For 14 sulfur-doped crystals I calculated the distance to the site's neighbours, gap between filled and empty levels and substitution energy with r2SCAN+D3(BJ), using VASP 6.6.1. The results are in the table below.

```
crystal,crystal structure,defect,mean distance to neighbours (Å),gap between filled and empty levels (eV),substitution energy (eV)
W3MoSe8,P-6m2,"S-doped, cell of 36 atoms",2.407,1.058,-0.5
ZrHf3Se8,P2/m,"S-doped, cell of 24 atoms",2.537,0.764,-0.5
GaTe,P6_3/mmc,"S-doped, cell of 32 atoms",2.405,0.476,-0.5
MoSe2,R3m,"S-doped, cell of 36 atoms",2.403,0.981,-0.4
AlSe,P-6m2,"S-doped, cell of 32 atoms",2.332,1.535,-0.4
SnSe2,CdI2 type,"S-doped, cell of 27 atoms",2.602,0.971,-0.2
BiSb3Te3Se3,R3m,"S-doped, cell of 30 atoms",2.673,0.426,-0.1
BiSe,P-3m1,"S-doped, cell of 36 atoms",2.764,0.000,0.0
BiSbTeSe2,Cm,"S-doped, cell of 30 atoms",2.726,0.745,0.0
Sb4Te5Se,R3m,"S-doped, cell of 40 atoms",2.705,0.298,0.1
As2Te3,R-3m,"S-doped, cell of 35 atoms",3.148,0.000,0.7
H6C6Br3N,P2_1/m,"S-doped, cell of 32 atoms",1.697,0.975,1.3
BiSeI,Pnma,"S-doped, cell of 24 atoms",2.786,0.405,1.9
BeCl2,Ibam,"S-doped, cell of 30 atoms",2.076,1.904,2.7
```

S-doped MoSe2 and S-doped H6C6Br3N are close in gap between filled and empty levels, at 0.981 eV and 0.975 eV, yet their distances to the site's neighbours are 2.403 Å and 1.697 Å. Crystals with a larger gap between filled and empty levels mostly have a smaller distance to the site's neighbours, though not in every case. One exception is S-doped SnSe2: its gap between filled and empty levels is larger than that of S-doped GaTe (0.971 eV against 0.476 eV), yet its distance to the site's neighbours is larger (2.602 Å against 2.405 Å). A further case is S-doped W3MoSe8 compared with S-doped H6C6Br3N. Its gap between filled and empty levels is larger (1.058 eV versus 0.975 eV), and still the distance to the site's neighbours comes out larger for S-doped W3MoSe8, at 2.407 Å against 1.697 Å for S-doped H6C6Br3N. For the crystals that contain tellurium, 5 in all, the gap between filled and empty levels averages 0.389 eV. For the remaining ones it averages 0.955 eV.

For the defects, I used the neutral state and the pure elements as the source and sink of atoms.